### Entropy at 298 K, basal-plane thermal expansion coefficient at 300 K, Poisson's ratio and bulk modulus of crystals of space group I4/mmm: calculated values

Scope: 11 crystals of space group I4/mmm. Quantities: entropy at 298 K, basal-plane thermal expansion coefficient at 300 K, Poisson's ratio and bulk modulus. Method: PET-OMAD-S, run in UPET.

```
crystal   entropy at 298 K (J/(K·mol of atoms))  basal-plane thermal expansion coefficient at 300 K (×10⁻⁶/K)  Poisson's ratio  bulk modulus (GPa)
WMo2                                      30.41                                                             5             0.33              272.50
TaNi3                                     29.63                                                             6             0.29              224.54
TaAs2                                     36.91                                                            11             0.26              144.22
YC2                                       19.32                                                            12             0.31              120.67
YAg2                                      42.49                                                            14             0.32               83.42
ZrAu2                                     42.48                                                            14             0.38              152.69
TaAl3                                     25.23                                                            15             0.22              122.51
NbGa3                                     34.07                                                            15             0.26              122.63
Sr2Bi                                     50.50                                                            18             0.19               25.85
SrCu2Se2                                  42.52                                                            23             0.33               62.37
BaO2                                      30.22                                                            35             0.28               76.40
```

Crystals with a larger basal-plane thermal expansion coefficient at 300 K mostly have a lower bulk modulus. Compare TaAl3 and YAg2. The basal-plane thermal expansion coefficient at 300 K is 15 ×10⁻⁶/K for TaAl3 and 14 ×10⁻⁶/K for YAg2, and the bulk modulus is 122.51 GPa for TaAl3 and 83.42 GPa for YAg2. The crystal with the larger basal-plane thermal expansion coefficient at 300 K thus has the higher bulk modulus, against the tendency. The comparison of NbGa3 with YC2 gives another exception. The values of basal-plane thermal expansion coefficient at 300 K are 15 ×10⁻⁶/K for NbGa3 and 12 ×10⁻⁶/K for YC2, and those of bulk modulus are 122.63 GPa and 120.67 GPa. The basal-plane thermal expansion coefficient at 300 K of NbGa3 is thus larger, while its bulk modulus is higher. WMo2 has the highest bulk modulus in the table, 272.50 GPa, and Sr2Bi the lowest, 25.85 GPa.